**Calculated volume per atom and Young's modulus for crystals that contain gallium**

Here, 9 crystals that contain gallium are listed with their volume per atom and Young's modulus. Each value was computed with PBE in the unnamed code.

```
crystal     structure  volume per atom (Å³)  Young's modulus (GPa)
Ga5AsP4          Imm2                 21.40                    120
AlGa3Sb4        P-4m2                 30.01                     70
Sc4GaN5        I4/mmm                 11.20                    344
ScAlGa2O6          R3                 10.15                    228
Ga3As2P         I-4m2                 22.71                    108
GaAlN2          P-4m2                 11.20                    275
AlGa5As6           R3                 23.66                     99
Al2GaIn3N6       C2/m                 10.93                    280
GaAlP2            R3m                 20.89                    122
```

The volume per atom and the Young's modulus seem to move in opposite directions. There may be exceptions to this. One exception can be seen when Sc4GaN5 is compared with ScAlGa2O6. Sc4GaN5 has the larger volume per atom, 11.20 Å³ against 10.15 Å³. But its Young's modulus is higher, 344 GPa against 228 GPa. Of the crystals in the table, 3 contain nitrogen. Their mean volume per atom is 11.11 Å³. The mean volume per atom of all others is 21.47 Å³.

We should note a known trend. PBE tends to overestimate volumes slightly. This makes the densities slightly too low.